# Table of band gaps for crystals of space group I4_1/amd

This table gives calculated band gaps for 8 crystals of space group I4_1/amd. The calculations used PBEsol and were run in FLEUR MaX-R8.1. Structural relaxation preceded the calculations and was carried out with PBE. The mean atomic mass is not a calculated result but follows directly from the chemical formula.

```
crystal  band gap (eV)  mean atomic mass (u)
CoCu              0.00                  61.2
BaNa4N2           0.00                  36.8
LiAg              0.00                  57.4
SnO2              1.20                  50.2
InAlN2            1.42                  42.5
ZnHgF4            1.45                  57.0
GeO2              1.98                  34.9
SiO2              5.73                  20.0
```

In most cases, a crystal with a larger band gap than another has the lower mean atomic mass of the two. The tendency does not hold for ZnHgF4 and BaNa4N2: ZnHgF4 has the larger band gap of the two, 1.45 eV against 0.00 eV, but its mean atomic mass, 57.0 u, is higher than that of BaNa4N2, 36.8 u. Taken as a group, the 3 crystals that contain oxygen average 2.97 eV in band gap. The others average 0.57 eV.